Density of states near the Fermi level and maximum atomic spin moment for a set of crystals that contain nickel

Table 1 lists the density of states near the Fermi level and maximum atomic spin moment of 8 crystals that contain nickel, calculated at the r2SCAN level with VASP 6.6.1. Structural relaxation had been carried out beforehand with PBEsol.

```
crystal     structure  DOS within 0.2 eV of the Fermi level (states/eV per atom)  max. spin moment of an atom (μB)
Ni2Cu2Ir       I4/mmm                                                       1.17                              0.64
MnFeCo2Ni        Fmm2                                                       0.89                              2.75
ScNi5          P6/mmm                                                       0.72                              0.47
NiCu             P2/m                                                       0.71                              0.66
MnCoNi5Cu        Pmmm                                                       0.67                              3.47
MnFe2NiPt2     P4/mmm                                                       0.65                              3.88
Fe2Ni4PdPt       Pmmm                                                       0.60                              3.28
Mn2FeNi4Pt       Pmm2                                                       0.59                              3.64
```

Across the table, maximum atomic spin moment and density of states near the Fermi level broadly move in opposite directions. Exceptions do occur. Ni2Cu2Ir has a larger maximum atomic spin moment than ScNi5 (0.64 μB against 0.47 μB), yet its density of states near the Fermi level is higher (1.17 states/eV per atom against 0.72 states/eV per atom).